We report the defect formation energy, gap between filled and empty levels and outward shift of the neighbours of 12 point defects in crystals that contain germanium. All values were obtained from PBEsol calculations performed with VASP.

```
crystal     crystal structure                                                                                     defect  defect formation energy (eV)  gap between filled and empty levels (eV)  mean outward shift of neighbours (Å)
Si3GeO8                  Cmmm                                          Ge-on-Si antisite (site 1 of 2), cell of 24 atoms                         3.313                                       3.7                                 0.065
ZrHfSiGeO8              I-4m2                                                 O vacancy (next to 1 Ge), cell of 35 atoms                         3.774                                       3.3                                -0.374
ZrHf2GeO8                P2/m                                                        Zr-on-Hf antisite, cell of 24 atoms                         0.460                                       2.5                                 0.017
SiGe3O8                  C2/m                                                  O vacancy (site 3 of 3), cell of 35 atoms                         4.483                                       2.3                                 0.000
Zr3GeO8                 I-42m                                          Ge-on-Zr antisite (8-fold site), cell of 24 atoms                         7.967                                       2.1                                -0.053
Zr2SiGeO8                 I-4                                                 O vacancy (next to 1 Si), cell of 23 atoms                         5.845                                       2.0                                -0.193
HfGeO4                 I4_1/a                                                        Ge-on-Hf antisite, cell of 24 atoms                         8.023                                       2.0                                -0.034
GeSiC2                   P3m1  Si-on-Ge antisite (site 1 of 2), −1% biaxial strain in the (0001) plane, cell of 32 atoms                        -1.376                                       1.6                                -0.059
GeSb2Te4                    –                                                        Ge vacancy, sheet, cell of 27 atoms                         1.461                                       0.0                                -0.289
SiGe2SnO8                Immm                                                               Ge vacancy, cell of 35 atoms                        11.276                                       0.0                                 0.104
Ru4Si3Ge                   R3                          Ge-on-Ru antisite (next to 1 Ge, 6 Ru and 6 Si), cell of 32 atoms                         2.370                                       0.0                                 0.025
Si7Ge                   P-43m                                                               Ge vacancy, cell of 31 atoms                         3.631                                       0.0                                -0.184
```

Within this table, no clear relation between the outward shift of the neighbours and the defect formation energy is apparent. The largest outward shift of the neighbours in the table, 0.104 Å, belongs to the Ge vacancy in SiGe2SnO8, and the smallest, -0.374 Å, to the O vacancy in ZrHfSiGeO8.